For 16 crystals that contain molybdenum, the minimum optical phonon frequency, volume per atom and maximum zone-centre phonon frequency without LO shift given here were obtained from SevenNet-0 calculations carried out with SevenNet.

| crystal | min. optical phonon at Γ (cm⁻¹) | volume per atom (Å³) | max. phonon at Γ, no LO shift (cm⁻¹) |
|---|---|---|---|
| MoSn3TeS7 (R3m) | 42 | 24.90 | 290.8 |
| TaW2Mo (P4mm) | 68 | 16.60 | 160.5 |
| NiMo2 (fluorite) | -103 | 16.05 | 203.2 |
| AlPtMo6 (Pm-3) | 110 | 15.63 | 256.1 |
| CoMo15 (Pm-3m) | -67 | 15.62 | 199.3 |
| VMo7 (P4/mmm) | -59 | 15.61 | 200.9 |
| Al7Mo6 (R-3m) | -32 | 15.23 | 492.7 |
| SrMoTeO6 (P312) | -69 | 15.02 | 621.2 |
| GaMo4P2C (P-3m1) | 68 | 14.19 | 585.3 |
| V3Mo (Fm-3m) | 131 | 14.02 | 164.2 |
| W2MoSi5Ge (Cm) | 70 | 13.97 | 344.3 |
| Hf3Mo3C2N4 (P-3m1) | 46 | 11.40 | 587.5 |
| Mo4N3 (I4/mmm) | -142 | 11.29 | 546.7 |
| NbMo2N3 (P-6) | -85 | 11.21 | 577.2 |
| W3Mo2C5 (Cm) | 85 | 10.53 | 621.8 |
| CrMoN2 (Pmm2) | 127 | 9.44 | 649.1 |

In general, a higher maximum zone-centre phonon frequency without LO shift goes along with a smaller volume per atom in this set. MoSn3TeS7 and V3Mo go against this: MoSn3TeS7 has the higher maximum zone-centre phonon frequency without LO shift of the two (290.8 cm⁻¹ against 164.2 cm⁻¹), yet its volume per atom is larger (24.90 Å³ against 14.02 Å³). Among the entries, MoSn3TeS7 has the largest volume per atom at 24.90 Å³, while CrMoN2 has the smallest, at 9.44 Å³. Among the 4 crystals that contain nitrogen, the volume per atom averages 10.84 Å³, whereas the others give a mean of 15.61 Å³. Negative values in the frequency column denote imaginary phonon modes. A structure with such a mode is not stable in the arrangement tabulated.